Calculated band gap and volume per atom for crystals of three elements

For 8 crystals of three elements, the table gives the band gap and volume per atom calculated with r2SCAN in VASP 6.6.1.

| crystal | structure | band gap (eV) | volume per atom (Å³) |
|---|---|---|---|
| In4Sb3N | P3m1 | 0.00 | 30.0 |
| Al2GaSb3 | Imm2 | 1.06 | 29.3 |
| GaIn3As4 | I-42m | 0.22 | 27.0 |
| Mg3ZnTe4 | I4/mmm | 0.00 | 25.7 |
| ScPt3Sb | Pm-3m | 0.00 | 23.1 |
| Al4SbP3 | P-4m2 | 0.97 | 22.5 |
| CdP2C | P-4m2 | 0.00 | 16.3 |
| H7ClO3 | Cc | 5.90 | 9.5 |

There is no clear link between band gap and volume per atom among these crystals.